Surface energy, electron affinity and band gap across films that contain iodine

For 6 films that contain iodine, the surface energy, electron affinity and band gap were calculated with LDA using Quantum ESPRESSO, and the results are collected below.

| crystal | crystal structure | film | surface energy (J/m²) | electron affinity (eV) | band gap (eV) |
|---|---|---|---|---|---|
| K2ICl(11-20) | R-3m | 4.5 Å | 0.2 | 1.870 | 3.90 |
| CsICl2(11-20) | R-3m | 12.0 Å | 0.1 | 3.839 | 2.08 |
| Hg2AsI(11-20) | R3m | 4.5 Å | 0.2 | 3.876 | 1.94 |
| CdHgAsI(11-20) | R3m | 6.7 Å | 0.2 | 4.004 | 1.47 |
| BiSeI(010) | Pnma | 6.3 Å | 0.5 | 4.455 | 1.13 |
| Sn2AsI(11-20) | R-3m | 4.2 Å | 0.4 | 3.898 | 0.73 |

Of all the crystals listed, K2ICl(11-20) comes out with the largest band gap (3.90 eV), while Sn2AsI(11-20) has the smallest (0.73 eV). As a rule, the electron affinity goes down as the band gap goes up, though not in every case. CdHgAsI(11-20) does not fit this tendency. Its band gap is larger than that of Sn2AsI(11-20) (1.47 eV against 0.73 eV), yet its electron affinity is larger (4.004 eV against 3.898 eV). For the 3 crystals that contain arsenic, the mean band gap is 1.38 eV, while the other crystals average 2.37 eV.